Results for point defects in crystals that contain silicon: gap between filled and empty levels and maximum atomic spin moment

For 9 point defects in crystals that contain silicon, the gap between filled and empty levels and maximum atomic spin moment were calculated with PBEsol using VASP, and the results are given below.

```
crystal      crystal structure                                                defect  gap between filled and empty levels (eV)  max. spin moment of an atom (μB)
Si3N4                   P6_3/m               far pair of C dopants, cell of 28 atoms                                      0.17                              0.35
SiN2                      Pa-3                            Bi-doped, cell of 48 atoms                                      0.00                              0.17
SiGe2SnO8                 Imm2                                               16.7% B                                      0.00                              0.28
TiSiGe2N4O2                 P1                                               12.5% C                                      0.85                              0.35
MgCu2SiS4               Pmn2_1                            Sb-doped, cell of 32 atoms                                      0.00                              0.13
Si4Ge3Sn3                  R3m  Sn vacancy (next to 3 Ge and 1 Si), cell of 29 atoms                                      0.00                              0.00
Si2GeN4                     Pm                                               4.17% C                                      0.47                              0.36
Si                     diamond                     Si interstitial, cell of 33 atoms                                      0.00                              0.00
SiGeO4                      Cm                                                 25% B                                      0.10                              0.27
```

The mean maximum atomic spin moment was 0.31 μB for the 4 crystals that contain nitrogen, and 0.14 μB for the rest. As a tendency, the gap between filled and empty levels was larger for crystals with a larger maximum atomic spin moment. One exception was SiGe2SnO8 with 16.7% B: its maximum atomic spin moment was larger than that of SiGeO4 with 25% B (0.28 μB against 0.27 μB), yet its gap between filled and empty levels was smaller (0.00 eV against 0.10 eV).